# Exercise: comparing degree of spin polarisation near the Fermi level, density of states near the Fermi level and net spin moment per atom across crystals of space group P-6m2

The values in the table are not measured but calculated: degree of spin polarisation near the Fermi level, density of states near the Fermi level and net spin moment per atom for 18 crystals of space group P-6m2, obtained with PBE in SIESTA 5.4.2.

```
crystal    degree of spin polarisation (%)  DOS within 0.2 eV of the Fermi level (states/eV per atom)  net moment per atom (μB)
TiNb4C2N3                                7                                                       0.53                       0.0
TaNiN2                                  28                                                       0.84                       0.2
Co4GeAs                                 11                                                       0.92                       0.2
NiCuPt2                                 67                                                       1.38                       0.3
CoAg3                                   60                                                       0.73                       0.4
V2CuAuTe4                               91                                                       0.90                       0.5
Fe2BiP                                  64                                                       1.26                       0.6
ScCo4Si                                 61                                                       1.16                       0.7
Y2MnCrO6                               100                                                       0.24                       0.7
TaFeN2                                  37                                                       0.35                       0.8
Co2NiCu                                 66                                                       0.92                       1.0
Mn4AlInC2                               24                                                       0.64                       1.0
FeNi3                                   71                                                       1.19                       1.1
Co3Ru                                   32                                                       1.19                       1.2
Mn3Al3Ir2                               27                                                       0.64                       1.3
Mn3Al3Co2                                7                                                       0.68                       1.4
Mn3Al3Rh2                               14                                                       0.66                       1.4
Fe6SnAs                                 18                                                       0.58                       1.8
```

In this table, the net spin moment per atom and the density of states near the Fermi level show no clear relation. The 4 crystals that contain aluminium have a mean net spin moment per atom of 1.3 μB. The others have a mean of 0.7 μB. In this set, no crystal has a net spin moment per atom above that of Fe6SnAs (1.8 μB), and none has one below that of TiNb4C2N3 (0.0 μB).

Whether all of these crystals can be made is not something such calculations reveal. Some have only been studied on paper.